Below are formation energy and volume per atom for 11 crystals of space group Cm. The values come from PET-OMAD-S calculations run in UPET.

```json
[
  {"crystal": "GaIn4Sb2P3", "formation energy (eV/atom)": -0.1330, "volume per atom (Å³)": 27.5},
  {"crystal": "Al4Sb3P", "formation energy (eV/atom)": -0.1819, "volume per atom (Å³)": 26.7},
  {"crystal": "Ge3TeSeS", "formation energy (eV/atom)": -0.1937, "volume per atom (Å³)": 22.7},
  {"crystal": "VW2Si3", "formation energy (eV/atom)": -0.3109, "volume per atom (Å³)": 13.8},
  {"crystal": "Zn2Cd3HgTe6", "formation energy (eV/atom)": -0.3323, "volume per atom (Å³)": 32.1},
  {"crystal": "Al3SbAsP", "formation energy (eV/atom)": -0.3345, "volume per atom (Å³)": 23.9},
  {"crystal": "Zn2Cd2HgSeS4", "formation energy (eV/atom)": -0.5869, "volume per atom (Å³)": 23.1},
  {"crystal": "Y2AlIn3N6", "formation energy (eV/atom)": -0.6730, "volume per atom (Å³)": 12.6},
  {"crystal": "Zn2Cd3S5", "formation energy (eV/atom)": -0.6993, "volume per atom (Å³)": 22.4},
  {"crystal": "Zn6Cd2SeS7", "formation energy (eV/atom)": -0.7373, "volume per atom (Å³)": 20.9},
  {"crystal": "Sc2AlBN4", "formation energy (eV/atom)": -1.2716, "volume per atom (Å³)": 11.0}
]
```

32.1 Å³ for Zn2Cd3HgTe6 is the largest volume per atom listed. The smallest is 11.0 Å³, for Sc2AlBN4. As a rule, where the formation energy is higher, the volume per atom is larger too. VW2Si3 and Zn2Cd2HgSeS4 go against this. VW2Si3 has the higher formation energy (−0.3109 eV/atom against −0.5869 eV/atom), yet its volume per atom is smaller: 13.8 Å³ against 23.1 Å³. Also against the tendency: Al4Sb3P has a higher formation energy than Zn2Cd3HgTe6 (−0.1819 eV/atom and −0.3323 eV/atom), while its volume per atom is smaller (26.7 Å³ and 32.1 Å³). Mean volume per atom: 26.0 Å³ for the 3 crystals that contain phosphorus, 19.8 Å³ for the others.